Collected below are 12 crystals with the half-Heusler structure and their longitudinal speed of sound, Fermi velocity and transverse speed of sound, each value the result of a PBEsol calculation in Quantum ESPRESSO 7.5.

| crystal | longitudinal speed of sound (km/s) | mean Fermi velocity (×10⁵ m/s) | transverse speed of sound (km/s) |
|---|---|---|---|
| CoMoSi | 6.8 | 1.9 | 3.510 |
| VRuSi | 6.1 | 2.3 | 2.396 |
| TiNiSb | 5.5 | 2.5 | 2.931 |
| TaNiSi | 5.5 | 3.9 | 2.804 |
| HfNiSn | 4.9 | 4.7 | 2.809 |
| HfPdSn | 4.5 | 5.7 | 2.441 |
| YZnPb | 3.1 | 5.7 | 1.415 |
| MgNiAs | 5.3 | 5.8 | 2.748 |
| MnPtAs | 4.0 | 6.3 | 1.319 |
| CoSiGe | 5.9 | 6.6 | 2.822 |
| MgPtSb | 4.1 | 8.0 | 2.024 |
| ZnAlAu | 3.8 | 12.1 | 1.357 |

Where the Fermi velocity is higher, the longitudinal speed of sound is mostly lower. The tendency has exceptions, among them CoSiGe and HfNiSn. Although the Fermi velocity of CoSiGe is higher, at 6.6 ×10⁵ m/s against 4.7 ×10⁵ m/s, its longitudinal speed of sound is higher: 5.9 km/s against 4.9 km/s. In Fermi velocity, YZnPb and MgNiAs hardly differ (5.7 ×10⁵ m/s and 5.8 ×10⁵ m/s), yet the longitudinal speed of sound of YZnPb is 3.1 km/s while that of MgNiAs is 5.3 km/s. For Fermi velocity, the 4 crystals that contain silicon average 3.7 ×10⁵ m/s, against 6.3 ×10⁵ m/s for the others. Looking at Fermi velocity alone, ZnAlAu leads with 12.1 ×10⁵ m/s, and CoMoSi trails with 1.9 ×10⁵ m/s.